Calculated values of substitution energy and distance to the site's neighbours are given for 17 point defects in crystals that contain silicon. The calculations used SevenNet-0 in SevenNet.

```
crystal	crystal structure	defect	substitution energy (eV)	mean distance to neighbours (Å)
SiSn5C6	P31m	P-doped, cell of 36 atoms	-0.36	2.4275
TiSiO4	C2	Ta-doped, cell of 36 atoms	1.15	1.8594
Si3Sn	P3m1	Bi-doped, cell of 36 atoms	0.74	2.6732
MoSiGe	I4mm	Pb-doped, cell of 27 atoms	2.43	2.7594
LaRuSi	P4/nmm	As-doped, cell of 24 atoms	-0.38	2.6022
PdPtSi2	Pmc2_1	Ga-doped, cell of 32 atoms	1.43	2.7383
HfTi3Si8	C222	As-doped, cell of 36 atoms	-0.05	2.7463
SiO2	I-42d	N-doped, cell of 24 atoms	5.35	1.6806
TiSi2	Cmcm	Ge-doped, cell of 30 atoms	0.33	2.8195
Y2Al3SiSn	Cm	As-doped, cell of 28 atoms	-0.95	2.8491
Si2GeN4	Pm	O-doped, cell of 28 atoms	-1.61	1.8484
Si3Ge3N8	Cc	O-doped, cell of 28 atoms	-1.59	1.8983
ZrCuSi2	P4/nmm	Ga-doped, cell of 32 atoms	0.48	2.5498
SiC	I-4m2	B-doped, +1% biaxial strain in the (001) plane, cell of 32 atoms	1.52	2.0166
CoNiPdSi6	P3m1	Pt-doped, cell of 36 atoms	-0.04	2.4877
In2SiGeO7	Cm	H-doped, cell of 33 atoms	3.55	1.9123
Si3N4	I-43d	Ga-doped, cell of 28 atoms	2.64	1.9208
```

Of all the entries, As-doped Y2Al3SiSn has the largest distance to the site's neighbours, at 2.8491 Å. The smallest distance to the site's neighbours, 1.6806 Å, is found for N-doped SiO2. No clear link between the substitution energy and the distance to the site's neighbours appears in these data. Of the entries, 3 contain oxygen. Their mean distance to the site's neighbours is 1.8174 Å, compared with 2.4527 Å for the others. Only neutral defects are considered, with atoms exchanged with the pure elements.